### Calculated band gaps of crystals with the zinc-blende structure

Here the calculated band gaps are shown for 7 crystals with the zinc-blende structure. The values come from PBEsol calculations carried out in the unnamed code. The mean atomic mass in the table is not a result of the calculations. It follows directly from the chemical formula.

\begin{tabular}{lrr}
\hline
crystal & band gap (eV) & mean atomic mass (u) \\
\hline
HgSb & 0.0 & 161 \\
GaIn & 0.0 & 92 \\
ReP & 0.0 & 109 \\
SiC & 1.2 & 20 \\
LuN & 2.2 & 94 \\
CsH & 2.7 & 67 \\
LiH & 4.0 & 4 \\
\hline
\end{tabular}

As a general tendency, the mean atomic mass and the band gap move in opposite directions: crystals whose mean atomic mass is higher usually have a smaller band gap. One exception is LuN compared with GaIn: its mean atomic mass is higher, 94 u against 92 u, but its band gap of 2.2 eV is larger than the 0.0 eV of GaIn.

With PBEsol, calculated band gaps tend to be smaller than the measured values.